Using VASP at the rSCAN level, we have calculated the maximum gap near the Fermi level and maximum atomic spin moment of 11 point defects in crystals that contain magnesium, and the table below sets them side by side. The crystal structures used here had been relaxed beforehand with r2SCAN.

| crystal | crystal structure | defect | max. gap near the Fermi level (eV) | max. spin moment of an atom (μB) |
|---|---|---|---|---|
| MgGeO3 | R-3 | Mn-doped, cell of 40 atoms | 2.3 | 4.50 |
| MgCr2O4 | I4_1/amd | H interstitial, cell of 29 atoms | 0.9 | 3.48 |
| MgMoO4 | P2/c | 12.5% P | 0.9 | 0.76 |
| Mg2Zr3O8 | P6_3mc | Mg-on-Zr antisite, cell of 26 atoms | 2.9 | 0.67 |
| MgO2 | Pa-3 | Br-doped, cell of 48 atoms | 1.9 | 0.53 |
| MgSe2 | Pa-3 | Br-doped, cell of 24 atoms | 1.0 | 0.45 |
| MgZnO2 | Cm | Mg vacancy (site 1 of 3), cell of 35 atoms | 2.4 | 0.31 |
| Mg5ZnO6 | C2/m | Mg vacancy (site 3 of 3), cell of 23 atoms | 4.5 | 0.25 |
| MgTe | wurtzite | Mg vacancy, cell of 35 atoms | 2.7 | 0.22 |
| Mg2SiO4 | P-3m1 | Ga-doped, cell of 42 atoms | 5.2 | 0.19 |
| Mg2SiGeN4 | Pc | 12.5% S | 2.6 | 0.13 |

In most cases, a crystal with a larger maximum gap near the Fermi level has a smaller maximum atomic spin moment, though this should be read as a tendency rather than a strict rule. The Mg-on-Zr antisite in Mg2Zr3O8 is one case that doesn't fit. Its maximum gap near the Fermi level of 2.9 eV is larger than the 2.4 eV of the Mg vacancy in MgZnO2. Its maximum atomic spin moment of 0.67 μB is larger than the 0.31 μB of the Mg vacancy in MgZnO2.